## Crystals that contain selenium compared by band gaps

Below are band gaps of 11 crystals that contain selenium. None of the values is measured. They were computed in FLEUR with WC. The geometries are PBE-relaxed. Mean atomic mass is derived from the formula. It is not an output of the calculations.

```
crystal      structure  band gap (eV)  mean atomic mass (u)
MgSe         rock salt          1.763                 51.64
Zn2SeS          Pmn2_1          1.265                 60.45
MnSe             I-4m2          1.243                 66.95
Mg2Cd2TeSe3         Cm          0.888                 79.74
AlAuSe2       P6_3/mmc          0.824                 95.47
ZnCd2Se3         I-4m2          0.451                 87.85
Pb6SeS5           P2/m          0.332                123.54
Hg4Te3Se           R3m          0.000                158.02
VSe          NiAs type          0.000                 64.96
HgPbTeSe          Pmm2          0.000                153.59
GeSn2Te2Se       P-3m1          0.000                107.37
```

A mean band gap of 0.222 eV holds for the 4 crystals that contain tellurium. The remaining ones average 0.840 eV. The trend is negative. A higher mean atomic mass usually comes with a smaller band gap. Not every pair fits. For AlAuSe2, the mean atomic mass is 95.47 u, higher than the 64.96 u of VSe. Its band gap of 0.824 eV is larger than the 0.000 eV of VSe.